The values below are volume per atom and maximum zone-centre phonon frequency without LO shift of 8 crystals that contain strontium, computed with PW91 as implemented in SIESTA.

```
crystal	structure	volume per atom (Å³)	max. phonon at Γ, no LO shift (cm⁻¹)
SrTi2PbO6	Fm-3m	12.321	804.7
Sr2NbSnO6	P4/mmm	14.159	658.7
Ba2SrHf3O9	P4/mmm	14.626	757.9
Sr2TiNbS6	P4/mmm	22.546	402.1
SrAl2	cubic Laves	23.720	285.3
Sr2TiNbSe6	P4/mmm	26.435	241.7
SrSnS2	Pmm2	26.767	223.6
Sr3In	Fm-3m	39.420	115.2
```

The maximum zone-centre phonon frequency without LO shift ranges from 115.2 cm⁻¹ for Sr3In to 804.7 cm⁻¹ for SrTi2PbO6. Crystals with a larger volume per atom mostly have a lower maximum zone-centre phonon frequency without LO shift, though not without exception. Compare Ba2SrHf3O9 and Sr2NbSnO6: the volume per atom is 14.626 Å³ for Ba2SrHf3O9 and 14.159 Å³ for Sr2NbSnO6, yet the maximum zone-centre phonon frequency without LO shift of Ba2SrHf3O9, 757.9 cm⁻¹, is higher than that of Sr2NbSnO6, 658.7 cm⁻¹. Averaged over the 3 crystals that contain oxygen, the maximum zone-centre phonon frequency without LO shift is 740.4 cm⁻¹, compared with 253.6 cm⁻¹ for the rest.

It is not clear from calculations of this kind whether all of these crystals can be made. Some are known only on paper.